For 13 crystals of space group I-4m2 that contain tellurium, the bulk modulus, minimum optical phonon frequency and band gap were calculated at the PBE level in VASP 6.6.1. The results are tabulated below.

\begin{tabular}{lrrr}
\hline
crystal & bulk modulus (GPa) & min. optical phonon at Γ (cm⁻¹) & band gap (eV) \\
\hline
Cd3Hg2Te4Se & 36.4 & 19.68 & 0.00 \\
Mg3Te2S & 39.7 & 49.79 & 2.03 \\
Zn5Te2SeS2 & 54.9 & 39.87 & 0.91 \\
MgCd2Te3 & 34.9 & 37.69 & 1.09 \\
Cd2HgTe2Se & 37.8 & 24.00 & 0.00 \\
Be2HgTe2Se & 52.2 & 31.98 & 0.67 \\
Zn5Te3Se2 & 47.9 & 40.85 & 0.89 \\
Cd5TeSe4 & 43.0 & 29.44 & 0.37 \\
Hg5Te3Se2 & 37.0 & 14.95 & 0.00 \\
Cd5Te2SeS2 & 43.7 & 28.19 & 0.40 \\
ZnHg4Te5 & 35.7 & 19.21 & 0.00 \\
CdHg4Te5 & 34.3 & 19.20 & 0.00 \\
Hg3TeS2 & 44.5 & 16.89 & 0.00 \\
\hline
\end{tabular}

A mean band gap of 0.10 eV was found for the 7 crystals that contain mercury, compared with 0.95 eV for the remainder. Crystals with a higher minimum optical phonon frequency generally had a larger band gap as well. Against the tendency, Zn5Te3Se2 shows a higher minimum optical phonon frequency than MgCd2Te3 (40.85 cm⁻¹ vs. 37.69 cm⁻¹), while its band gap is smaller (0.89 eV vs. 1.09 eV).